The table below lists the outward shift of the neighbours, defect formation energy and maximum shift of a host atom of 10 point defects in crystals that contain vanadium, all calculated with PET-OMAD-S in UPET.

| crystal | crystal structure | defect | mean outward shift of neighbours (Å) | defect formation energy (eV) | max. shift of a host atom (Å) |
|---|---|---|---|---|---|
| HfVN2 | P-6m2 | V vacancy, +2.4% biaxial strain in the (0001) plane, cell of 35 atoms | 0.146 | 2.94 | 0.17 |
| Ta2VC3 | I4/mmm | C vacancy (next to 5 Ta and 1 V), cell of 29 atoms | 0.067 | 0.42 | 0.13 |
| VMoN2 | P-3m1 | Mo-on-V antisite, cell of 36 atoms | 0.056 | 1.49 | 0.06 |
| TaV2MoC4 | C2/m | Mo-on-V antisite, cell of 32 atoms | 0.054 | 1.16 | 0.09 |
| ZrV2 | cubic Laves | Zr vacancy, cell of 23 atoms | 0.041 | 3.39 | 0.09 |
| TaVC2 | R-3m | V vacancy, cell of 27 atoms | 0.030 | 4.39 | 0.08 |
| Ta2NbVO10 | Pm | Nb-on-Ta antisite (site 1 of 2), cell of 28 atoms | 0.002 | 0.55 | 0.02 |
| TaNbVC3 | P3m1 | Ta-on-Nb antisite, cell of 24 atoms | −0.013 | −0.16 | 0.05 |
| VB2 | P6/mmm | V vacancy, cell of 23 atoms | −0.026 | 0.36 | 0.03 |
| TaNb3V2C6 | C2/m | V-on-Nb antisite (site 1 of 2), cell of 36 atoms | −0.053 | 0.30 | 0.06 |

In general, the outward shift of the neighbours is larger where the maximum shift of a host atom is larger, with some exceptions. The comparison of the V-on-Nb antisite in TaNb3V2C6 with the Nb-on-Ta antisite in Ta2NbVO10 runs against this pattern. Although the V-on-Nb antisite in TaNb3V2C6 has a larger maximum shift of a host atom (0.06 Å versus 0.02 Å), its outward shift of the neighbours of −0.053 Å is smaller than that of the Nb-on-Ta antisite in Ta2NbVO10 (0.002 Å). The mean maximum shift of a host atom is 0.04 Å among the 3 crystals that contain niobium and 0.09 Å among those that do not. Each defect is taken to be neutral, and its energy is computed for atoms exchanged with the pure elements.